### Calculated band gap and effective electron mass for crystals of space group Cm that contain oxygen

For 9 crystals of space group Cm that contain oxygen, the table gives the band gap and effective electron mass calculated with r2SCAN+rVV10 in the unnamed plane-wave code.

```
crystal,band gap (eV),electron mass (mₑ)
Y2TiSiO7,4.856,2.97
TaNbAl2O8,3.481,2.67
Sc2SiGeO7,5.069,2.12
V2MoO8,1.307,1.33
Y2ZrSiO7,5.108,0.51
Y2HfSiO7,5.137,0.49
Y2SiGeO7,5.079,0.48
HfGe5N4O6,1.961,0.29
Mg4ZnCd2O7,1.865,0.28
```

Effective electron mass shows no clear dependence on band gap here.